### Band gap, mean nearest-neighbour distance and density of crystals that contain gallium

For 8 crystals that contain gallium, the table reports the band gap, mean nearest-neighbour distance and density. These are calculated values: VASP was used with PBEsol throughout.

| crystal | structure | band gap (eV) | mean nearest-neighbour distance (Å) | density (g/cm³) |
|---|---|---|---|---|
| AlGaInSb2As | C222 | 0.0 | 2.732 | 6.447 |
| HfGaAu | half-Heusler | 0.6 | 2.677 | 12.518 |
| GaRe3 | I4/mmm | 0.0 | 2.672 | 18.095 |
| Al2Ga3InSb6 | P3m1 | 0.0 | 2.668 | 5.138 |
| GaNi9Ge2 | P-3m1 | 0.0 | 2.488 | 9.379 |
| Al2Ga2SbAs2P | C2 | 0.7 | 2.438 | 4.374 |
| KNaGa2O4 | C2/m | 3.0 | 2.129 | 4.854 |
| YScGa2N4 | Pm | 1.7 | 1.997 | 5.082 |

In most cases, a crystal whose band gap is larger has a mean nearest-neighbour distance that is smaller, although there are exceptions. Compare HfGaAu with GaNi9Ge2. Although HfGaAu has the larger band gap (0.6 eV, against 0.0 eV for GaNi9Ge2), its mean nearest-neighbour distance of 2.677 Å is larger than the 2.488 Å of GaNi9Ge2.

Some of these crystals exist only on paper, and calculations of this kind do not show which of them can be made.